# Young's modulus, elastic constant C11 and elastic constant C33 for crystals that contain hafnium: calculated values

Here we have 13 crystals that contain hafnium. Their Young's modulus, elastic constant C11 and elastic constant C33 were computed with MACE-MPA-0, using MACE 0.3.16.

| crystal | structure | Young's modulus (GPa) | C11 (GPa) | C33 (GPa) |
|---|---|---|---|---|
| CaHf2Pb2 | P4/nmm | 40.90 | 61.99 | 108.92 |
| HfZnCu2O4 | P-3m1 | 50.57 | 182.97 | 299.78 |
| Zr2Hf2SnS10 | R-3m | 74.74 | 185.86 | 31.08 |
| Hf2NiIr | P4/mmm | 81.87 | 173.08 | 188.85 |
| Hf2NbSiC4 | P3m1 | 106.25 | 187.00 | 220.95 |
| Zr2HfSi3C6 | P31m | 110.29 | 233.02 | 236.29 |
| La4Zr2HfO12 | R-3 | 175.76 | 280.61 | 149.21 |
| Hf4Al2CO | P-3m1 | 191.82 | 223.65 | 215.40 |
| CaHf2PbO6 | P4/mmm | 215.10 | 332.85 | 325.61 |
| Hf3Co3SiGe2 | P-6 | 222.36 | 258.07 | 261.72 |
| HfNbSi2O8 | I-4m2 | 232.79 | 346.07 | 449.42 |
| HfV4CN4 | R3m | 285.30 | 371.34 | 446.60 |
| HfTi4Al2N7 | R3m | 336.02 | 392.84 | 463.86 |

On the whole, the elastic constant C11 follows the Young's modulus: a crystal with a higher Young's modulus usually has a higher elastic constant C11. Look at Hf2NiIr and HfZnCu2O4 to see that the rule is not strict: Hf2NiIr has a higher Young's modulus (81.87 GPa against 50.57 GPa), but a lower elastic constant C11 (173.08 GPa against 182.97 GPa). The Young's modulus runs from 40.90 GPa for CaHf2Pb2 up to 336.02 GPa for HfTi4Al2N7.